Using CP2K 2026.2, I obtained the density, longitudinal speed of sound and band gap of 9 crystals that contain lanthanum at the optB88-vdW level. These calculated values are listed in the table.

```json
[
  {"crystal": "LaTlTe2 (R-3m)", "density (g/cm³)": 6.4, "longitudinal speed of sound (km/s)": 2.894, "band gap (eV)": 0.94},
  {"crystal": "LaTlSe2 (R-3m)", "density (g/cm³)": 6.4, "longitudinal speed of sound (km/s)": 3.236, "band gap (eV)": 1.51},
  {"crystal": "La4PTe3 (Pm-3m)", "density (g/cm³)": 6.1, "longitudinal speed of sound (km/s)": 4.037, "band gap (eV)": 0.00},
  {"crystal": "KLaTe2 (R-3m)", "density (g/cm³)": 4.6, "longitudinal speed of sound (km/s)": 3.273, "band gap (eV)": 1.44},
  {"crystal": "LaH2 (fluorite)", "density (g/cm³)": 5.2, "longitudinal speed of sound (km/s)": 4.739, "band gap (eV)": 0.00},
  {"crystal": "LaTlS2 (R-3m)", "density (g/cm³)": 5.7, "longitudinal speed of sound (km/s)": 3.626, "band gap (eV)": 1.90},
  {"crystal": "La2AlSi (Amm2)", "density (g/cm³)": 5.0, "longitudinal speed of sound (km/s)": 4.538, "band gap (eV)": 0.00},
  {"crystal": "CsLaTe2 (R-3m)", "density (g/cm³)": 5.0, "longitudinal speed of sound (km/s)": 3.105, "band gap (eV)": 1.52},
  {"crystal": "LaSc3As4 (Pm-3m)", "density (g/cm³)": 5.1, "longitudinal speed of sound (km/s)": 5.295, "band gap (eV)": 0.00}
]
```

In this set, the longitudinal speed of sound is highest for LaSc3As4 and lowest for LaTlTe2, at 5.295 km/s and 2.894 km/s respectively. On the whole, the longitudinal speed of sound falls as the band gap rises: where the band gap is larger, the longitudinal speed of sound is mostly lower. The trend breaks down for LaTlS2 relative to LaTlTe2. Its band gap is larger, at 1.90 eV against 0.94 eV, but its longitudinal speed of sound is higher, at 3.626 km/s against 2.894 km/s.